Calculation setup: r2SCAN, code VASP 6.6.1. The table gives ionisation energy, electron affinity and band gap for 11 sheets that contain chlorine. All calculations use structures relaxed previously with PBE+D3(BJ).

\begin{tabular}{lrrrr}
\hline
crystal & form & ionisation energy (eV) & electron affinity (eV) & band gap (eV) \\
\hline
MgCl2 & 2 layers & 8.588 & 1.8 & 6.794 \\
AlClO & 3 layers & 8.243 & 1.6 & 6.679 \\
MgCdCl4 & 2 layers & 8.278 & 3.5 & 4.796 \\
CdCl2 & 4 layers & 8.328 & 4.1 & 4.256 \\
LiGaCl4 & 3 layers & 8.151 & 4.3 & 3.804 \\
NaBiCl4 & 2 layers & 7.849 & 4.7 & 3.146 \\
MnPbI2Cl2 & 2 layers & 6.435 & 3.5 & 2.899 \\
ZrNCl & 3 layers & 6.838 & 4.7 & 2.090 \\
ZrTiN2Cl2 & 2 layers & 6.907 & 5.5 & 1.362 \\
VCl3 & single layer & 6.548 & 6.0 & 0.561 \\
VClO & single layer & 5.593 & 5.4 & 0.166 \\
\hline
\end{tabular}

In most cases, the crystal with the larger electron affinity has the smaller band gap. The tendency breaks for LiGaCl4 and MnPbI2Cl2. Although the electron affinity of LiGaCl4 (4.3 eV) is larger than that of MnPbI2Cl2 (3.5 eV), the band gap of LiGaCl4 (3.804 eV) is larger than that of MnPbI2Cl2 (2.899 eV).